We calculated the distance to the site's neighbours and change in volume per atom of 18 point defects in crystals that contain carbon with SevenNet-l3i5 in SevenNet, and the results are listed below.

```
crystal      crystal structure                      defect  mean distance to neighbours (Å)  change in volume (%)
Ti3Nb3Al2C4              P-3m1                      25% Zn                            2.987                −0.368
GaMo2C                P6_3/mmc  Sn-doped, cell of 32 atoms                            2.972                 1.314
Y2CO                      R-3m   F-doped, cell of 28 atoms                            2.604                 0.766
Hf2CN                   P4/mmm   O-doped, cell of 32 atoms                            2.345                 0.013
Ta2CN                   Cmc2_1   O-doped, cell of 32 atoms                            2.315                 0.025
ZrHfAl4C5                  R3m   P-doped, cell of 33 atoms                            2.295                 3.125
TaC                  rock salt   B-doped, cell of 32 atoms                            2.287                 0.566
Nb2CN                     Amm2   B-doped, cell of 24 atoms                            2.270                 0.813
HfNbCN                     R3m  Mo-doped, cell of 28 atoms                            2.233                −0.130
TaNb2C3                   P2/m   W-doped, cell of 24 atoms                            2.219                −0.436
SnC                zinc blende                     6.25% N                            2.212                −0.056
Ti7CN6                    R-3m                    4.76% Zr                            2.208                 1.340
NbSiC2                    P3m1  In-doped, cell of 36 atoms                            2.199                 1.055
Si2GeC2                    R3m                      25% In                            2.193                 9.112
Si3Ge2Sn2C3                R3m  Sb-doped, cell of 40 atoms                            2.177                 0.278
SiC                     P6_3mc                    3.12% In                            2.137                 1.679
TiMo3Si2C2                P3m1                    16.7% Fe                            1.934                −2.865
Si4GeSnC4                   Cm   P-doped, cell of 30 atoms                            1.853                −0.505
```

Sorting by change in volume per atom leaves the distance to the site's neighbours scattered without a clear pattern.